The values below are formation energy, volume per atom and density of 20 crystals of space group P-6m2, computed with r2SCAN as implemented in the unnamed plane-wave code. The mean atomic mass is not a calculated result but follows from the formula.

| crystal | formation energy (eV/atom) | mean atomic mass (u) | volume per atom (Å³) | density (g/cm³) |
|---|---|---|---|---|
| Sr3BiP | -0.94 | 100.56 | 43.1 | 3.9 |
| CsBa2AsBr2 | -1.91 | 107.05 | 41.4 | 4.3 |
| La2BeSb2Se | -0.88 | 101.55 | 36.4 | 4.6 |
| Y2Sc2Si3 | -0.47 | 50.28 | 25.4 | 3.3 |
| Ti6GaPb | -0.21 | 70.52 | 17.4 | 6.7 |
| Mo2SbP | -0.19 | 86.16 | 16.8 | 8.5 |
| AgAu2Pt | -0.01 | 174.22 | 16.8 | 17.2 |
| TiPbN2 | 0.05 | 70.77 | 15.1 | 7.8 |
| Ir3Ru3W2 | -0.29 | 155.94 | 14.2 | 18.2 |
| Rh9Mo | -0.01 | 102.21 | 13.9 | 12.2 |
| Zr3HfN4 | -1.89 | 63.52 | 11.9 | 8.8 |
| TiNi6Si4 | -0.59 | 46.58 | 11.7 | 6.6 |
| ZnAl2PbO6 | -1.63 | 42.25 | 11.5 | 6.1 |
| Zr2TaNbN4 | -1.56 | 64.04 | 11.3 | 9.4 |
| TiCo6Mo | 0.01 | 62.18 | 11.1 | 9.3 |
| ZrNb2RuN4 | -0.81 | 54.27 | 10.8 | 8.3 |
| Ta7NbN8 | -1.25 | 91.98 | 10.6 | 14.4 |
| Nb2MoN3 | -1.01 | 53.96 | 10.6 | 8.5 |
| Nb2VN3 | -1.28 | 46.46 | 10.1 | 7.6 |
| ZnSiN2 | -0.07 | 30.37 | 10.0 | 5.0 |

Across the table, knowing the formation energy of a crystal says little about its density. The formation energy ranges from -1.91 eV/atom for CsBa2AsBr2 to 0.05 eV/atom for TiPbN2.